### Table of minimum optical phonon frequency, band gap and maximum zone-centre phonon frequency without LO shift for crystals that contain calcium

Table below has 9 crystals that contain calcium. Columns: minimum optical phonon frequency, band gap and maximum zone-centre phonon frequency without LO shift. All values calculated with PBE in SIESTA 5.4.2.

| crystal | structure | min. optical phonon at Γ (cm⁻¹) | band gap (eV) | max. phonon at Γ, no LO shift (cm⁻¹) |
|---|---|---|---|---|
| CaZnO2 | P-6m2 | −56 | 0.9 | 511 |
| Ca3P4 | Fdd2 | 99 | 0.8 | 400 |
| CaCdO2 | P4/mmm | 132 | 0.4 | 386 |
| CaZn2P2 | P-3m1 | 60 | 1.0 | 303 |
| CaMgSi | Pnma | 123 | 0.0 | 294 |
| Ca3PbO | Pm-3m | 87 | 0.0 | 279 |
| CaZn2As2 | P-3m1 | 80 | 0.5 | 218 |
| CaMnSb2 | I4/mmm | −61 | 0.0 | 200 |
| Ca3Cd | Fm-3m | 64 | 0.0 | 185 |

Crystals with a larger band gap mostly have a higher maximum zone-centre phonon frequency without LO shift too. Not without exceptions. Not all pairs follow. For CaZn2P2, band gap is 1.0 eV and maximum zone-centre phonon frequency without LO shift is 303 cm⁻¹. For Ca3P4, band gap is 0.8 eV and maximum zone-centre phonon frequency without LO shift is 400 cm⁻¹. So the larger band gap comes with the lower maximum zone-centre phonon frequency without LO shift here. Split the table. The 3 crystals that contain zinc have a mean band gap of 0.8 eV. The remaining ones have 0.2 eV.

Band gaps from PBE are usually smaller than measured ones. Reading the phonon table: negative entries mark imaginary frequencies. Where one appears, the structure is not stable in this form.